The following table gives the ionisation energy and mean nearest-neighbour distance of 9 films that contain oxygen. Every value in it was calculated with optB88-vdW in CP2K.

| crystal | crystal structure | film | ionisation energy (eV) | mean nearest-neighbour distance (Å) |
|---|---|---|---|---|
| Ta2O5(110) | Cmmm | 3.7 Å | 7.044 | 1.8793 |
| LiNbO3(0001) | R-3 | 18.9 Å | 6.982 | 1.9386 |
| HfO2(001) | P2_1/c | 7.8 Å | 7.455 | 1.9836 |
| GeO2(0001) | P3_221 | 9.6 Å | 8.477 | 1.7553 |
| ZnWO4(001) | P2/c | 4.9 Å | 8.151 | 1.8076 |
| CdO(110) | zinc blende | 10.9 Å | 5.949 | 2.1794 |
| TiO2(100) | I4_1/amd | 3.8 Å | 7.733 | 1.8455 |
| LaCO(010) | C2/m | 4.0 Å | 5.191 | 1.9232 |
| ZrO2(100) | P4_2/nmc | 5.4 Å | 5.189 | 2.0787 |

Where the ionisation energy is higher, the mean nearest-neighbour distance is mostly smaller. I would point to HfO2(001) and LaCO(010) as a case that goes against this. Although HfO2(001) has the higher ionisation energy (7.455 eV, compared with 5.191 eV), its mean nearest-neighbour distance (1.9836 Å) is larger than that of LaCO(010) (1.9232 Å). Of the crystals in the table, CdO(110) has the largest mean nearest-neighbour distance (2.1794 Å) and GeO2(0001) the smallest (1.7553 Å).